Listed here are 20 point defects in crystals that contain nitrogen and their density of states near the Fermi level, distance to the site's neighbours and change in volume per atom, each value calculated by GPAW 26.7.0 with r2SCAN.

```
crystal    crystal structure                     defect  DOS within 0.4 eV of the Fermi level (states/eV per atom)  mean distance to neighbours (Å)  change in volume (%)
Zr2HfTiN4             P4/mmm                      25% W                                                        0.4                           2.2315                 −2.29
TaNbN2                   P-6                    16.7% W                                                        0.2                           1.9921                 −0.39
TaW5N6                  P3m1                    16.7% O                                                        0.6                           2.1347                 −0.25
TaNb3C2N2               Pmm2                      25% O                                                        0.4                           2.2772                  0.10
Ta4CN2                I4/mmm                      25% O                                                        0.4                           2.2724                  0.45
HfTiCN                  P4mm                     25% Zr                                                        0.3                           2.2577                  0.50
TaW2MoN4                Amm2                      25% C                                                        0.4                           2.1966                  0.51
ZrHf2TiN4               P2/m                      25% O                                                        0.3                           2.3479                  1.03
TaNbCN                  P3m1                      25% F                                                        0.4                           2.3367                  1.66
TiN                rock salt                   12.5% Sc                                                        0.4                           2.1672                  2.02
Zr5HfN6                P-6m2                    16.7% B                                                        0.3                           2.3364                  3.42
Zr2HfN3               I4/mmm  P-doped, cell of 30 atoms                                                        0.3                           2.4410                  3.51
Ti6C5N                 P-3m1                   16.7% Hf                                                        0.2                           2.2633                  4.07
ZrN                rock salt                      25% B                                                        0.3                           2.3260                  4.69
NbMoCN                  P3m1                     25% Sb                                                        0.4                           2.3003                  5.07
ZrHfN2                  Pmma                     25% Pb                                                        0.3                           2.5080                  5.50
W2Mo3N5                P-6m2                      20% P                                                        0.6                           2.4398                  7.45
ZrHf6N7                 C2/m                   14.3% Cl                                                        0.3                           2.6332                  7.82
ZrHfTiN3                P3m1                    16.7% P                                                        0.3                           2.6045                  8.61
MoN                   P6_3mc                   12.5% Se                                                        0.4                           2.4242                  8.90
```

Of all entries, MoN with 12.5% Se has the largest change in volume per atom, 8.90 %, and Zr2HfTiN4 with 25% W the smallest change in volume per atom, −2.29 %. Distance to the site's neighbours tends to be larger where change in volume per atom is larger. One exception: the change in volume per atom of TiN with 12.5% Sc is larger than that of TaNb3C2N2 with 25% O, 2.02 % against 0.10 %, yet its distance to the site's neighbours, 2.1672 Å, is smaller than 2.2772 Å. A further exception is Ti6C5N with 16.7% Hf versus ZrHf2TiN4 with 25% O. Despite the larger change in volume per atom of Ti6C5N with 16.7% Hf, 4.07 % against 1.03 %, its distance to the site's neighbours is smaller, 2.2633 Å against 2.3479 Å. The 6 crystals that contain tantalum have a mean change in volume per atom of 0.35 %, the rest 4.31 %.